What follows is a table of 10 point defects in crystals that contain selenium. For each, the distance to the site's neighbours and maximum gap near the Fermi level come from calculations with GFN1-xTB, carried out in tblite 0.8.0.

```
crystal    crystal structure                                                                defect  mean distance to neighbours (Å)  max. gap near the Fermi level (eV)
Mo2SeS3                 P3m1                                                              8.33% Sb                            2.834                               0.708
WMoSeS3                 P3m1                                                               8.33% P                            2.467                               0.437
WMo3Se2S6                 Cm                                            Ta-doped, cell of 24 atoms                            2.473                               0.991
WMoSe2S2               P-6m2                                            Sb-doped, cell of 24 atoms                            2.755                               0.407
MoSeS                      –                                                       8.33% Cl, sheet                            2.691                               1.046
WMoSe4                 P-3m1                                            Cl-doped, cell of 36 atoms                            2.845                               0.219
WSe2                P6_3/mmc  As-doped, +2.4% biaxial strain in the (0001) plane, cell of 24 atoms                            2.531                               0.382
W3MoSe8                 Pmm2                                            Te-doped, cell of 24 atoms                            2.714                               1.019
W4SeS7                  P3m1                                            As-doped, cell of 48 atoms                            2.545                               1.045
WMo3Se5S3               P3m1                                                               11.1% N                            1.998                               0.324
```

The distance to the site's neighbours ranges from 1.998 Å for WMo3Se5S3 with 11.1% N up to 2.845 Å for Cl-doped WMoSe4. The distance to the site's neighbours does not appear to follow the maximum gap near the Fermi level in any clear way for this set of crystals.